Volume per atom, band gap and formation energy of selected crystals that contain selenium

Using r2SCAN within the unnamed code, we calculated the volume per atom, band gap and formation energy of 9 crystals that contain selenium. The results are collected in the table.

```
crystal       structure  volume per atom (Å³)  band gap (eV)  formation energy (eV/atom)
MgSe           wurtzite                 26.30           3.35                      −1.472
Li2Al2SeS3           C2                 20.60           3.84                      −1.434
Li2YSbTeSe3          Pm                 24.87           1.26                      −1.234
Cd3TeSe2           P3m1                 30.89           0.56                      −0.681
Ta4InTe4Se4       F-43m                 26.44           0.00                      −0.655
MgWSe4             P2/c                 23.72           0.00                      −0.537
Sn3PbSeS3          Immm                 25.74           0.00                      −0.473
Cu2HgSiSe2S2       Fmm2                 20.84           0.54                      −0.428
ZnTlAsSe            R3m                 26.90           0.00                      −0.318
```

Crystals with a larger band gap tend to have a lower formation energy. A counterexample is given by Cu2HgSiSe2S2 and Ta4InTe4Se4. With a band gap of 0.54 eV, Cu2HgSiSe2S2 exceeds Ta4InTe4Se4 (0.00 eV) in this respect, but its formation energy, −0.428 eV/atom, is higher than the −0.655 eV/atom found for Ta4InTe4Se4.